## Summary of electron affinity, mean nearest-neighbour distance, band gap and surface energy in films that contain cadmium

Below are 11 films that contain cadmium with their electron affinity, mean nearest-neighbour distance, band gap and surface energy, all computed at the PBEsol level using GPAW.

```
crystal           crystal structure    film  electron affinity (eV)  mean nearest-neighbour distance (Å)  band gap (eV)  surface energy (J/m²)
CsCdBr3(10-10)             P6_3/mmc  13.2 Å                    2.69                                2.939            3.0                   0.08
Rb2CdCl4(100)                I4/mmm  10.4 Å                    3.00                                2.748            3.2                   0.15
CdPbTeSe(11-20)                P3m1   6.9 Å                    3.46                                2.703            1.5                   0.19
CdTe(11-20)                wurtzite  11.5 Å                    3.84                                2.764            1.5                   0.25
ZnCdHgTe3(11-20)               P3m1   6.7 Å                    3.83                                2.678            1.3                   0.25
CdSe(10-10)                wurtzite  18.7 Å                    4.76                                2.601            0.9                   0.31
Cd2Pb3Te5(100)                 C2/m  19.2 Å                    4.47                                2.955            0.4                   0.37
CdAs(010)                      Pbca   3.9 Å                    3.79                                2.563            0.8                   0.44
CdPbSe2(100)                 Pmn2_1   6.1 Å                    4.22                                2.638            0.7                   0.58
BaCdPF(100)                  P4/nmm   8.6 Å                    2.55                                2.552            1.2                   0.70
CdSnO3(001)                    Pnma   5.5 Å                    5.37                                2.055            1.0                   1.18
```

Of all entries, Rb2CdCl4(100) has the largest band gap, at 3.2 eV, and Cd2Pb3Te5(100) the smallest, at 0.4 eV. Crystals with a larger band gap tend to have a lower surface energy. Despite a band gap of 1.0 eV, larger than the 0.4 eV of Cd2Pb3Te5(100), CdSnO3(001) has a surface energy of 1.18 J/m², which is higher than the 0.37 J/m² of Cd2Pb3Te5(100).